**The gap between filled and empty levels, maximum atomic spin moment, change in volume per atom and distance to the site's neighbours of point defects in crystals that contain hydrogen, as calculated**

All values in the table come from rev-vdW-DF2 calculations in VASP 6.6.1, and they cover the gap between filled and empty levels, maximum atomic spin moment, change in volume per atom and distance to the site's neighbours of 8 point defects in crystals that contain hydrogen.

| crystal | crystal structure | defect | gap between filled and empty levels (eV) | max. spin moment of an atom (μB) | change in volume (%) | mean distance to neighbours (Å) |
|---|---|---|---|---|---|---|
| CdH2O2 | P-3m1 | Ag-doped, +1% biaxial strain in the (0001) plane, cell of 30 atoms | 0.410 | 0.44 | -0.596 | 2.35 |
| ScHO2 | Cmc2_1 | 25% N | 0.000 | 0.57 | 5.975 | 1.04 |
| Mg2H2O3 | P-3m1 | N-doped, cell of 28 atoms | 0.173 | 0.54 | 1.968 | 2.18 |
| PbHClO | Pnma | Sb-doped, cell of 32 atoms | 0.523 | 0.33 | 0.405 | 2.21 |
| MnH2O2 | C2/m | Bi-doped, cell of 30 atoms | 0.100 | 4.47 | 7.668 | 2.50 |
| H6C6Br3N | P2_1/m | S-doped, cell of 32 atoms | 0.407 | 0.33 | -1.440 | 1.71 |
| LiHO | P4/nmm | Mn-doped, cell of 48 atoms | 0.258 | 3.79 | 2.917 | 2.15 |
| NiH2O2 | P-3m1 | 8.33% N, +0.75% biaxial strain in the (0001) plane | 0.000 | 1.58 | 0.547 | 1.03 |

Where the maximum atomic spin moment is larger, the gap between filled and empty levels tends to be smaller. Against this, Mn-doped LiHO has a larger maximum atomic spin moment than ScHO2 with 25% N (3.79 μB against 0.57 μB), while its gap between filled and empty levels is larger: 0.258 eV against 0.000 eV.